### Computed effective electron mass and Debye temperature for crystals that contain magnesium

The table lists the effective electron mass and Debye temperature of 13 crystals that contain magnesium, as calculated with PBEsol in GPAW.

| crystal | structure | electron mass (mₑ) | elastic Debye temperature (K) |
|---|---|---|---|
| MgGeN2 | R-3m | 0.394 | 835.91 |
| Ca2MgCd3Sb4 | Cm | 0.170 | 224.01 |
| CaMgInAgSe4 | I-4 | 0.156 | 152.99 |
| MgSc4ZnO8 | F-43m | 0.559 | 636.04 |
| Mg3Te2Se | I-4m2 | 0.187 | 197.18 |
| MgS | wurtzite | 0.253 | 346.17 |
| Mg3TeSe2 | I-4m2 | 0.187 | 215.73 |
| MgZnHgTe3 | P3m1 | 0.055 | 168.77 |
| MgZnSe2 | R3m | 0.126 | 249.99 |
| Mg3CdO4 | P-43m | 0.278 | 432.71 |
| MgAl4PbO8 | F-43m | 1.832 | 452.86 |
| Mg4SeO3 | Pm-3m | 0.255 | 650.38 |
| CaMg2Bi2 | P-3m1 | 0.045 | 219.43 |

In general, the effective electron mass is larger where the Debye temperature is higher. An exception is seen for MgZnSe2 and Mg3Te2Se: MgZnSe2 has the higher Debye temperature of the two (249.99 K against 197.18 K), yet its effective electron mass is smaller (0.126 mₑ against 0.187 mₑ).

A further exception is given by CaMg2Bi2 and CaMgInAgSe4: the Debye temperature of CaMg2Bi2 is higher (219.43 K against 152.99 K), yet its effective electron mass is smaller (0.045 mₑ against 0.156 mₑ). The largest effective electron mass in the table is found for MgAl4PbO8 (1.832 mₑ), the smallest for CaMg2Bi2 (0.045 mₑ). Calculations of this kind do not establish that every one of these crystals can be made. Some of them exist only on paper.